**Point defects in crystals that contain copper: substitution energy and distance to the site's neighbours**

The table below lists the substitution energy and distance to the site's neighbours of 12 point defects in crystals that contain copper, as calculated with PET-OMat-S in UPET 0.3.1.

```
crystal     crystal structure                                                                defect  substitution energy (eV)  mean distance to neighbours (Å)
Ga3CoCu                  P3m1                                            Ir-doped, cell of 30 atoms                     -0.38                            2.640
CuBi                NiAs type                                            Sb-doped, cell of 32 atoms                     -0.20                            2.763
NaCu2             cubic Laves                                            Li-doped, cell of 24 atoms                     -0.04                            2.638
Cu                        hcp                                            Au-doped, cell of 36 atoms                     -0.02                            2.624
Cu2Sb                  P4/nmm   Co-doped, −1.5% biaxial strain in the (001) plane, cell of 24 atoms                      0.03                            2.684
Al4NiCu                  P3m1                                            Si-doped, cell of 24 atoms                      0.29                            2.353
CoCuSi4                  R-3m  Ge-doped, +4.5% biaxial strain in the (0001) plane, cell of 24 atoms                      0.33                            2.652
CuAg                     R-3m                                            Ir-doped, cell of 32 atoms                      0.59                            2.764
Al4Cu3                   C2/m                                            Cd-doped, cell of 35 atoms                      0.61                            2.791
ZnCu2SiTe4              I-42m                                            Fe-doped, cell of 32 atoms                      0.69                            2.568
ZnCu2SiS4              Pmn2_1                                            Ga-doped, cell of 32 atoms                      1.08                            2.372
Ca2CuBr2O2                  –                                      S-doped, sheet, cell of 28 atoms                      1.85                            2.763
```

The substitution energy does not appear to follow the distance to the site's neighbours in any systematic way for the crystals listed here. Although the distance to the site's neighbours of Ir-doped CuAg (2.764 Å) is close to that of S-doped Ca2CuBr2O2 (2.763 Å), their substitution energy values, 0.59 eV and 1.85 eV, are distinctly different.